**Screening of crystals of three elements by formation energy, band gap on the k-point mesh and net spin moment per atom**

Using VASP 6.6.1 with PBE+U, we computed the formation energy, band gap on the k-point mesh and net spin moment per atom for a set of 16 crystals of three elements, listed in the table that follows. A gap below 0.1 eV counts as zero.

```
crystal,formation energy (eV/atom),gap on the k-point mesh (eV),net moment per atom (μB)
CsNiF3 (P6_3/mmc),-2.638,5.6,0.400
Sr2Ni3F10 (C2/m),-3.063,5.5,0.000
Hf2NiO5 (Cmcm),-3.275,4.2,0.000
Na4CrF7 (F-43m),-2.921,3.9,0.250
CaCoF4 (C2/c),-3.267,3.6,0.000
VP3O9 (Cc),-2.661,2.3,0.154
ZnCo2O4 (spinel),-1.526,2.1,0.000
CdCo2O4 (spinel),-1.348,2.0,0.000
LaMn3F15 (R3m),-2.778,1.8,0.158
GdZn2Ge (Pnma),-0.344,0.0,0.000
EuGa3Ir2 (Cmcm),-0.563,0.0,1.191
GdCo3Ge2 (P-62m),-0.407,0.0,1.161
Gd2Cd11Au (Pmc2_1),-0.147,0.0,0.000
GdNi5Ge (P6_3/mmc),-0.346,0.0,0.962
CrCu8O6 (P6_3cm),-0.687,0.0,0.134
Eu2In8Co (P4/mmm),-0.260,0.0,0.000
```

Close in formation energy (-2.638 eV/atom and -2.661 eV/atom), CsNiF3 and VP3O9 still end up well apart in band gap on the k-point mesh (5.6 eV and 2.3 eV). Crystals with a higher formation energy mostly have a smaller band gap on the k-point mesh, though the trend is not strict. Compare CsNiF3 with CaCoF4: the formation energy is higher for CsNiF3 (-2.638 eV/atom against -3.267 eV/atom), while the band gap on the k-point mesh is larger (5.6 eV against 3.6 eV).